This table holds calculated maximum zone-centre phonon frequency without LO shift, Poisson's ratio and Young's modulus for 13 crystals that contain titanium, obtained with PBEsol in the unnamed plane-wave code.

```
crystal    structure  max. phonon at Γ, no LO shift (cm⁻¹)  Poisson's ratio  Young's modulus (GPa)
TiMoN2      P6_3/mmc                                625.19            0.224                    547
Ti4BN3         Pm-3m                                671.74            0.219                    457
HfTi2C3         Immm                                680.21            0.213                    442
TiRuPb2O6     P4/mmm                                683.12            0.322                    211
TiNbSi4         F222                                428.90            0.193                    310
HfTi3CN3       Pm-3m                                618.54            0.212                    495
Ti2RuMo       P4/mmm                                330.28            0.326                    218
Ti3Cu2W       P4/mmm                                271.65            0.353                    138
TiPdSi2         Pmmm                                357.88            0.413                     86
Ti6NO          P-31c                                570.53            0.257                    237
TiGa2Ag       P4/mmm                                251.91            0.298                    146
Ti2NbVN4        Cmmm                                604.55            0.255                    465
ZrTiSi3Ge         C2                                400.12            0.208                    244
```

Of all entries, the Young's modulus was highest for TiMoN2 (547 GPa) and lowest for TiPdSi2 (86 GPa). Where the Young's modulus was higher, the Poisson's ratio was usually lower. One exception was TiMoN2: its Young's modulus was higher than that of TiNbSi4 (547 GPa against 310 GPa), yet its Poisson's ratio was higher (0.224 against 0.193). Averaged over the 5 crystals that contain nitrogen, the Young's modulus was 440 GPa, compared with 224 GPa for the others.